The density and formation energy of 10 crystals that contain iridium are given in the table below. None of these values is measured: each was calculated with HSE06 in VASP 6.6.1.

```
crystal                density (g/cm³)  formation energy (eV/atom)
TiIrAs (half-Heusler)            10.33                      −1.091
Al2PtIr (Heusler)                13.17                      −1.041
PtIrSi (half-Heusler)            15.52                      −0.836
TaIrGe (half-Heusler)            13.92                      −0.814
RhIr3Sb4Se4 (R3)                 10.40                      −0.704
IrSbSe (P2_13)                   11.01                      −0.675
MgZrInIr (F-43m)                  9.86                      −0.644
Al4CuIr (P4/mmm)                  6.11                      −0.501
Al4CuIr (Pmmn)                    6.10                      −0.501
AuIrSe2 (R-3m)                   10.21                      −0.394
```

- Looking at the density, the two ends of the range are PtIrSi at 15.52 g/cm³ and Al4CuIr (Pmmn) at 6.10 g/cm³.
- The data suggest that the formation energy tends to decrease as the density increases, even if not every crystal follows this.
- TaIrGe and TiIrAs are a case where the tendency fails, since TaIrGe has the higher density (13.92 g/cm³ compared with 10.33 g/cm³) but a formation energy that is higher (−0.814 eV/atom compared with −1.091 eV/atom).